Crystals of space group I-42m: band gaps

The table below lists the band gaps of 8 crystals of space group I-42m, calculated with PBEsol in ABINIT 10.8.3. The crystal structures had been relaxed with PBE before these calculations. The mean atomic mass in the table was taken from the formula, not calculated.

```
crystal,mean atomic mass (u),band gap (eV)
Tl2CdGeTe4,138,0.3
TiTl2CdTe4,135,0.9
Rb3NbSe4,83,2.0
ScZn2CuSe4,69,1.2
Zn2AlCuSe4,67,0.7
ZrHf3O8,63,4.4
SrSn2PbO6,63,1.3
NiSi3P4,33,0.3
```

In this table, the mean atomic mass and the band gap showed no clear relation to each other.